### Crystals that contain tellurium: calculated density, formation energy, band gap and mean nearest-neighbour distance

For 10 crystals that contain tellurium, the density, formation energy, band gap and mean nearest-neighbour distance were calculated in the unnamed code at the r2SCAN level and are listed below.

```json
[
  {"crystal": "WTeO6", "structure": "Pmma", "density (g/cm³)": 6.286, "formation energy (eV/atom)": -1.533, "band gap (eV)": 0.721, "mean nearest-neighbour distance (Å)": 1.89},
  {"crystal": "MoTe3O12", "structure": "P4/m", "density (g/cm³)": 5.436, "formation energy (eV/atom)": -1.126, "band gap (eV)": 1.498, "mean nearest-neighbour distance (Å)": 1.89},
  {"crystal": "BaSrTe4O12", "structure": "Amm2", "density (g/cm³)": 5.936, "formation energy (eV/atom)": -1.648, "band gap (eV)": 2.536, "mean nearest-neighbour distance (Å)": 2.00},
  {"crystal": "Co3Ni3Sn4Te2S2", "structure": "Cm", "density (g/cm³)": 7.874, "formation energy (eV/atom)": -0.117, "band gap (eV)": 0.000, "mean nearest-neighbour distance (Å)": 2.35},
  {"crystal": "FeTe2", "structure": "Pnnm", "density (g/cm³)": 8.126, "formation energy (eV/atom)": -0.066, "band gap (eV)": 0.432, "mean nearest-neighbour distance (Å)": 2.55},
  {"crystal": "Ta4GaTe4Se4", "structure": "F-43m", "density (g/cm³)": 8.171, "formation energy (eV/atom)": -0.687, "band gap (eV)": 0.000, "mean nearest-neighbour distance (Å)": 2.56},
  {"crystal": "ScGeBiTe2S2", "structure": "Imm2", "density (g/cm³)": 5.394, "formation energy (eV/atom)": -0.653, "band gap (eV)": 0.000, "mean nearest-neighbour distance (Å)": 2.59},
  {"crystal": "Zr2Ge2TeO", "structure": "P4mm", "density (g/cm³)": 6.987, "formation energy (eV/atom)": -1.092, "band gap (eV)": 0.000, "mean nearest-neighbour distance (Å)": 2.62},
  {"crystal": "AuPd2Te6", "structure": "P-31m", "density (g/cm³)": 8.559, "formation energy (eV/atom)": -0.239, "band gap (eV)": 0.000, "mean nearest-neighbour distance (Å)": 2.74},
  {"crystal": "GaInTe3", "structure": "P6_3/mmc", "density (g/cm³)": 5.837, "formation energy (eV/atom)": -0.177, "band gap (eV)": 0.000, "mean nearest-neighbour distance (Å)": 2.84}
]
```

Where mean nearest-neighbour distance is larger, band gap is usually smaller. Against the tendency, BaSrTe4O12 shows a larger mean nearest-neighbour distance than WTeO6 (2.00 Å vs. 1.89 Å), while its band gap is larger (2.536 eV vs. 0.721 eV).